**Crystals of four elements: densities of states near the Fermi level**

Values of densities of states near the Fermi level for 7 crystals of four elements are given below. They were computed with GPAW using LDA. All structures had been relaxed beforehand using PBEsol. Mean atomic masses are obtained from the formulas and are independent of the calculations.

| crystal | structure | mean atomic mass (u) | DOS within 0.2 eV of the Fermi level (states/eV per atom) |
|---|---|---|---|
| BeFeNiSi | F-43m | 38 | 0.49 |
| MnCo2NiB4 | Pm | 34 | 0.51 |
| TaNb2WC4 | Pmm2 | 75 | 0.63 |
| TaSiSnC | Pmn2_1 | 85 | 0.47 |
| AuPdSn4Sb4 | C222 | 127 | 0.47 |
| InCd2SbO2 | I4/mmm | 82 | 0.14 |
| LaPt2GeSn | Pmm2 | 144 | 0.55 |

The largest value of density of states near the Fermi level belongs to TaNb2WC4 (0.63 states/eV per atom), the smallest to InCd2SbO2 (0.14 states/eV per atom). In this table, mean atomic mass does not follow density of states near the Fermi level in any clear way.

Whether each crystal can be synthesised is not determined by calculations of this kind, and some of them are hypothetical.